The entries in the table are the work function, band gap and mean nearest-neighbour distance of 12 films that contain boron, computed with LDA in CP2K.

```
crystal,crystal structure,film,work function (eV),band gap (eV),mean nearest-neighbour distance (Å)
MoB(110),I4_1/amd,6.6 Å,5.214,0.00,1.982
ZrB12(001),Fm-3m,7.4 Å,5.599,0.00,1.725
Ni2B(100),I4/mcm,9.8 Å,4.549,0.00,2.008
CaGeBP(100),P4/nmm,10.0 Å,3.886,0.00,2.175
NiB(001),Cmcm,8.9 Å,5.392,0.00,1.904
Mn3BP2(100),–,"8 Å, B at the surface",4.718,0.00,2.134
AlBSb2(11-20),R3m,6.1 Å,4.187,0.00,2.228
BAs(110),zinc blende,5.1 Å,5.595,0.00,2.022
Al3B2N5(001),–,"10 Å, B at the surface",7.399,0.00,1.757
ScBSe3(100),I-4m2,5.4 Å,4.931,0.00,2.212
CoB(001),Pnma,5.8 Å,5.301,0.00,1.866
Ga2BSb2As(100),Imm2,5.9 Å,4.873,0.00,2.261
```

The mean nearest-neighbour distance ranges from 1.725 Å for ZrB12(001) to 2.261 Å for Ga2BSb2As(100). There is a general tendency in the table for the work function to be smaller when the mean nearest-neighbour distance is larger. ScBSe3(100) and Ni2B(100) show that the rule can fail. The mean nearest-neighbour distance is larger for ScBSe3(100) (2.212 Å) than for Ni2B(100) (2.008 Å), whereas the work function is larger for ScBSe3(100) (4.931 eV) than for Ni2B(100) (4.549 eV).